This brief covers 15 crystals that contain oxygen. For each, it gives degree of spin polarisation near the Fermi level, density of states near the Fermi level and net spin moment per atom. The values come from PBEsol calculations run in Quantum ESPRESSO 7.5.

| crystal | structure | degree of spin polarisation (%) | DOS within 0.2 eV of the Fermi level (states/eV per atom) | net moment per atom (μB) |
|---|---|---|---|---|
| SrCaVO4 | I4mm | 81.77 | 0.3 | 0.12 |
| V2AlGaO6 | R3 | 99.94 | 0.6 | 0.40 |
| CoHgO2 | R3m | 0.28 | 0.5 | 0.19 |
| Sr2NiReO6 | I4/m | 59.41 | 0.5 | 0.10 |
| Na2CuO2 | I4/mmm | 95.68 | 0.5 | 0.20 |
| CdFePb2O4 | Pmmm | 63.81 | 0.3 | 0.39 |
| Sr2MgOsO6 | Fm-3m | 54.01 | 0.4 | 0.18 |
| MnAsO3 | R3m | 100.00 | 0.2 | 0.80 |
| TiIn3O6 | R3 | 46.81 | 0.3 | 0.05 |
| La2VCrO6 | R-3 | 98.34 | 0.6 | 0.50 |
| VPbSeO2 | P4/mmm | 79.54 | 0.4 | 0.21 |
| VCuO2 | P6_3/mmc | 9.35 | 0.5 | 0.08 |
| Ba2VSbO6 | Fm-3m | 98.81 | 0.6 | 0.20 |
| CaZrRu2O6 | R32 | 43.09 | 0.6 | 0.19 |
| Na2NiGeO4 | P-3m1 | 27.67 | 0.5 | 0.10 |

The trend is positive. A higher degree of spin polarisation near the Fermi level usually comes with a larger net spin moment per atom. Compare Sr2NiReO6 with CoHgO2. The degree of spin polarisation near the Fermi level of Sr2NiReO6 is higher, at 59.41 % against 0.28 %. The net spin moment per atom of Sr2NiReO6 is smaller, at 0.10 μB against 0.19 μB. This breaks the trend.

No crystal here exceeds MnAsO3 in net spin moment per atom, at 0.80 μB. None falls below TiIn3O6, at 0.05 μB. By degree of spin polarisation near the Fermi level, MnAsO3 and Ba2VSbO6 are almost equal, at 100.00 % and 98.81 %. By net spin moment per atom, they are not, at 0.80 μB and 0.20 μB.